# Films that contain nitrogen: work function, density of states near the Fermi level and surface energy

For each of 9 films that contain nitrogen, work function, density of states near the Fermi level and surface energy are given. These were obtained with PBEsol, run in SIESTA.

| crystal | crystal structure | film | work function (eV) | DOS within 0.2 eV of the Fermi level (states/eV per atom) | surface energy (J/m²) |
|---|---|---|---|---|---|
| Nb3CN2(010) | Amm2 | 18.3 Å | 3.89 | 0.447 | 3.5 |
| Ta2WCN2(010) | Amm2 | 13.2 Å | 3.82 | 0.322 | 3.8 |
| TaNbCN(11-20) | R-3m | 7.8 Å | 3.72 | 0.407 | 3.1 |
| TaWN2(11-20) | P3m1 | 4.5 Å | 3.39 | 0.366 | 1.7 |
| TiMoN(110) | I4_1md | 5.9 Å | 3.08 | 0.956 | 3.1 |
| HfTiN(010) | Pmn2_1 | 10.3 Å | 3.07 | 0.924 | 3.2 |
| ZrTiN(100) | Cmmm | 10.4 Å | 3.00 | 0.669 | 2.3 |
| TiN(001) | rock salt | 14.7 Å | 2.82 | 0.434 | 1.6 |
| ZrHf2CN2(110) | I4mm | 6.8 Å | 2.57 | 0.215 | 1.8 |

No consistent trend links the density of states near the Fermi level to the surface energy across these crystals.